Crystals of space group R3m that contain phosphorus compared by elastic constant C12, density, Poisson's ratio and elastic constant C44

This table brings together 10 crystals of space group R3m that contain phosphorus and their elastic constant C12, density, Poisson's ratio and elastic constant C44. The numbers come from r2SCAN calculations run in VASP.

```
crystal  C12 (GPa)  density (g/cm³)  Poisson's ratio  C44 (GPa)
AlBP2        48.45            2.588             0.21         69
InBSbP       39.05            5.271             0.24         40
GaAlP2       53.24            3.187             0.24         49
InBP2        52.86            4.264             0.26         51
GaInSbP      37.73            5.142             0.26         29
GaInP2       45.58            4.457             0.26         38
AlInSbP      38.40            4.449             0.27         28
AlCdPS       49.29            3.738             0.31         28
InCdPS       46.66            4.704             0.32         22
ScCdPS       51.41            3.562             0.40         11
```

Of all the crystals in the table, InBSbP has the highest density at 5.271 g/cm³, while AlBP2 has the lowest density at 2.588 g/cm³. On the whole, crystals with a higher density have a lower elastic constant C12, though not every pair follows this. Not all crystals follow this pattern. The density is higher for InBP2 (4.264 g/cm³) than for AlBP2 (2.588 g/cm³), whereas the elastic constant C12 of InBP2 (52.86 GPa) is higher than that of AlBP2 (48.45 GPa). The 6 crystals that contain indium have a mean density of 4.715 g/cm³. The others average 3.269 g/cm³.